Collected below are the change in volume per atom, distance to the site's neighbours and substitution energy of 12 gold-doped crystals, obtained from MACE-MPA-0 calculations carried out with MACE.

| crystal | crystal structure | defect | change in volume (%) | mean distance to neighbours (Å) | substitution energy (eV) |
|---|---|---|---|---|---|
| SiC | P6_3mc | Au-doped, cell of 32 atoms | 2.0 | 2.0911 | 4.323 |
| CaCdF4 | R-3m | Au-doped, cell of 24 atoms | 1.3 | 2.4526 | 10.011 |
| Co | hcp | Au-doped, cell of 36 atoms | 2.1 | 2.5759 | 1.039 |
| HfZn2 | cubic Laves | Au-doped, cell of 24 atoms | 1.0 | 2.6505 | -0.074 |
| Al2Cu | I4/mcm | Au-doped, cell of 24 atoms | 2.5 | 2.6563 | -0.162 |
| Ni2Ge | P6_3/mmc | Au-doped, cell of 36 atoms | 2.2 | 2.7091 | 1.063 |
| PtIr3 | Cmmm | Au-doped, cell of 32 atoms | 0.3 | 2.7637 | 1.138 |
| PtRu2 | R32 | Au-doped, cell of 24 atoms | 1.2 | 2.7823 | 1.278 |
| Mo | bcc | Au-doped, cell of 32 atoms | 0.4 | 2.7918 | 1.285 |
| MnSe | NiAs type | Au-doped, cell of 36 atoms | 0.5 | 2.8313 | 0.922 |
| Ag | fcc | Au-doped, cell of 27 atoms | -0.1 | 2.9429 | -0.183 |
| Y3Pd4 | R-3 | Au-doped, cell of 28 atoms | 0.5 | 3.0036 | 0.148 |

A larger change in volume per atom generally goes along with a smaller distance to the site's neighbours in this table. Counter to this trend, the change in volume per atom of Au-doped Al2Cu (2.5 %) is larger than that of Au-doped SiC (2.0 %), and yet the distance to the site's neighbours of Au-doped Al2Cu (2.6563 Å) is larger than that of Au-doped SiC (2.0911 Å). No crystal in the table exceeds Au-doped Y3Pd4 in distance to the site's neighbours (3.0036 Å), and none falls below Au-doped SiC (2.0911 Å).

Each defect is taken as neutral, and its energy is stated for atoms exchanged with the pure elements.